**Calculation of Fermi velocity and density of states near the Fermi level for crystals with the bcc structure**

For 11 crystals with the bcc structure, the Fermi velocity and density of states near the Fermi level were calculated with Elk 10.4.9 at the LDA level. The results are given in the table. All structures had been relaxed previously, using r2SCAN.

| crystal | mean Fermi velocity (×10⁵ m/s) | DOS within 0.2 eV of the Fermi level (states/eV per atom) |
|---|---|---|
| Sr | 2.58 | 1.32 |
| Ti | 3.00 | 2.28 |
| Zr | 4.03 | 1.84 |
| Ta | 5.91 | 1.38 |
| Mo | 7.75 | 0.64 |
| W | 7.99 | 0.48 |
| Pb | 12.76 | 0.60 |
| Bi | 13.27 | 0.67 |
| Ag | 13.63 | 0.29 |
| Sb | 13.98 | 0.63 |
| As | 14.42 | 0.54 |

The density of states near the Fermi level and the Fermi velocity are found to change in opposite directions in most cases. Sb goes against this: its density of states near the Fermi level is higher than that of W (0.63 states/eV per atom against 0.48 states/eV per atom), yet its Fermi velocity is higher (13.98 ×10⁵ m/s against 7.99 ×10⁵ m/s). For Mo and Sb, the density of states near the Fermi level is nearly identical (0.64 states/eV per atom and 0.63 states/eV per atom), but the Fermi velocity differs markedly (7.75 ×10⁵ m/s and 13.98 ×10⁵ m/s).